The volume per atom and density of 17 crystals with the cubic Laves structure appear in the table that follows. They come from calculations with PBE, carried out in VASP. The mean atomic mass is not a result of the calculations. It follows directly from the chemical formula.

| crystal | volume per atom (Å³) | mean atomic mass (u) | density (g/cm³) |
|---|---|---|---|
| Zn2W | 14.00 | 105 | 12.4 |
| Re2W | 15.88 | 185 | 19.4 |
| V2Tl | 16.93 | 102 | 10.0 |
| TmP2 | 17.76 | 77 | 7.2 |
| ScAl2 | 18.21 | 33 | 3.0 |
| Hg2Ru | 20.01 | 167 | 13.9 |
| CdAu2 | 20.30 | 169 | 13.8 |
| CdGe2 | 21.65 | 86 | 6.6 |
| CsRh2 | 21.91 | 113 | 8.6 |
| Ca2W | 24.52 | 88 | 6.0 |
| In2As | 26.70 | 102 | 6.3 |
| AgBr2 | 29.65 | 89 | 5.0 |
| Sn2Pb | 30.30 | 148 | 8.1 |
| BiTe2 | 30.90 | 155 | 8.3 |
| K2Ta | 31.50 | 86 | 4.6 |
| Ca2Sc | 36.27 | 42 | 1.9 |
| CsCd2 | 37.96 | 119 | 5.2 |

As a general tendency, where the mean atomic mass is higher, the density is higher too. Compare AgBr2 with TmP2: AgBr2 has the higher mean atomic mass, 89 u as against 77 u, and yet its density (5.0 g/cm³) is lower than that of TmP2 (7.2 g/cm³).

Density is the mean atomic mass divided by the volume per atom. The volume per atom is 29.65 Å³ for AgBr2 and 17.76 Å³ for TmP2, and this more than offsets the heavier atoms of AgBr2, which is why it is the less dense. Taking the 3 crystals that contain tungsten on their own, we find a mean density of 12.6 g/cm³. For the remainder the mean is 7.3 g/cm³. The density is highest for Re2W (19.4 g/cm³) and lowest for Ca2Sc (1.9 g/cm³).